## Formation energy and density of states near the Fermi level of crystals of space group I4/mmm

This exercise uses 8 crystals of space group I4/mmm. Their formation energy and density of states near the Fermi level come from calculations with PBEsol in the unnamed code.

\begin{tabular}{lrr}
\hline
crystal & formation energy (eV/atom) & DOS within 0.2 eV of the Fermi level (states/eV per atom) \\
\hline
Cu2Sn & 0.064 & 0.26 \\
In4Ag & 0.005 & 0.39 \\
Hf2Ag & -0.134 & 0.42 \\
PaC2 & -0.305 & 0.80 \\
RbS2 & -0.536 & 1.08 \\
BaZn2P2 & -0.696 & 0.05 \\
LuPt2Si2 & -1.005 & 0.56 \\
La2BiO2 & -2.724 & 0.16 \\
\hline
\end{tabular}

Of all the crystals, RbS2 has the highest density of states near the Fermi level. It is 1.08 states/eV per atom. At the other end stands BaZn2P2, with 0.05 states/eV per atom. Sort the crystals by formation energy. The density of states near the Fermi level then rises and falls without a clear trend.